### Computed outward shift of the neighbours and maximum shift of a host atom of point defects in crystals that contain cadmium

Covered here: 7 point defects in crystals that contain cadmium, each with its outward shift of the neighbours and maximum shift of a host atom as calculated by PET-OMat-S in UPET.

```
crystal     crystal structure                                                               defect  mean outward shift of neighbours (Å)  max. shift of a host atom (Å)
ZnCdSeS                Pmc2_1                                   Se-on-S antisite, cell of 32 atoms                                   0.1                          0.099
Cd2HgS3                 I-4m2  Hg vacancy, +1% biaxial strain in the (001) plane, cell of 29 atoms                                  -0.1                          0.129
Cd2Hg2SeS3                R3m                  Cd vacancy (next to 1 S and 3 Se), cell of 31 atoms                                  -0.2                          0.183
CdCl2                       –                                  Cl vacancy, sheet, cell of 35 atoms                                   0.3                          0.316
CdMoSiO6                 P312                                          O vacancy, cell of 26 atoms                                   0.3                          0.450
Cd4TeSe2S                P3m1                           Se vacancy (site 1 of 2), cell of 31 atoms                                  -0.2                          1.166
Cd3Te2Se                   C2                                         Se vacancy, cell of 23 atoms                                   0.0                          1.210
```

Comparing outward shift of the neighbours with maximum shift of a host atom across the entries reveals no clear pattern. The Se vacancy in Cd3Te2Se has the largest maximum shift of a host atom in the table, at 1.210 Å, and the Se-on-S antisite in ZnCdSeS the smallest, at 0.099 Å.